For 11 crystals that contain bismuth, the Poisson's ratio, longitudinal speed of sound and transverse speed of sound given below were calculated with PBEsol using VASP 6.6.1.

```
crystal             Poisson's ratio  longitudinal speed of sound (km/s)  transverse speed of sound (km/s)
Sr2AlBiO6 (P4/mmm)           0.2286                                6.35                              3.76
Al2BiAs (P-4m2)              0.2723                                4.29                              2.40
AlGaBiP (Pmm2)               0.2831                                4.22                              2.32
Y2BiAs (P4/mmm)              0.2505                                4.20                              2.42
Al3GaBiSb3 (Pmm2)            0.2682                                4.17                              2.35
Al4Bi2SbAs (P-4m2)           0.2758                                4.12                              2.29
Ca4Bi2O (I4/mmm)             0.2369                                4.09                              2.40
ScAg2BiS4 (P2/m)             0.3880                                4.08                              1.75
Sc2BiSb (P4/mmm)             0.2839                                4.06                              2.23
In2BiAs (P-4m2)              0.3249                                3.22                              1.64
GaBi (zinc blende)           0.2837                                3.11                              1.71
```

- The longitudinal speed of sound ranges from 3.11 km/s for GaBi to 6.35 km/s for Sr2AlBiO6.
- In most pairs of crystals, the one whose longitudinal speed of sound is higher also has the higher transverse speed of sound.
- One departure from the trend concerns AlGaBiP and Ca4Bi2O. The longitudinal speed of sound is 4.22 km/s for AlGaBiP and 4.09 km/s for Ca4Bi2O, while the transverse speed of sound is 2.32 km/s and 2.40 km/s respectively, so the transverse speed of sound of AlGaBiP is lower.
- Of the entries, 5 contain aluminium. Their longitudinal speed of sound averages 4.63 km/s, against 3.79 km/s for the others.